# Mean nearest-neighbour distance and surface energy for films that contain nickel

12 films that contain nickel are listed below with their mean nearest-neighbour distance and surface energy. All values were calculated with PET-OMat-S in UPET 0.3.1.

```
crystal         crystal structure    film  mean nearest-neighbour distance (Å)  surface energy (J/m²)
Ni2Cu7(10-10)               P-31m   7.5 Å                                2.450                  1.932
NiPtW(010)                   Imm2   7.5 Å                                2.594                  2.853
MnNiP(010)                   Pnma   6.9 Å                                2.259                  1.695
Ni2Cu3(10-11)                R-3m   6.5 Å                                2.440                  2.024
CoNiSi4(11-20)               R-3m   7.6 Å                                2.309                  1.463
CoNiSiGe(010)              Pmn2_1  15.9 Å                                2.317                  1.839
FeNiTe2(11-20)              P-3m1   3.9 Å                                2.537                  0.141
Ni3Sn2(001)                  Pnma   4.1 Å                                2.502                  1.092
NiCu(001)                    C2/m   3.8 Å                                2.451                  1.841
FeNiF4(010)                  Cmmm   6.7 Å                                1.990                  0.579
FeNi6(100)                   C2/m   8.2 Å                                2.434                  2.338
FeNiB2(010)                Pmc2_1  11.7 Å                                1.932                  2.320
```

Range of the mean nearest-neighbour distance: from 1.932 Å for FeNiB2(010) to 2.594 Å for NiPtW(010). No clear relation between the mean nearest-neighbour distance and the surface energy is seen in this table.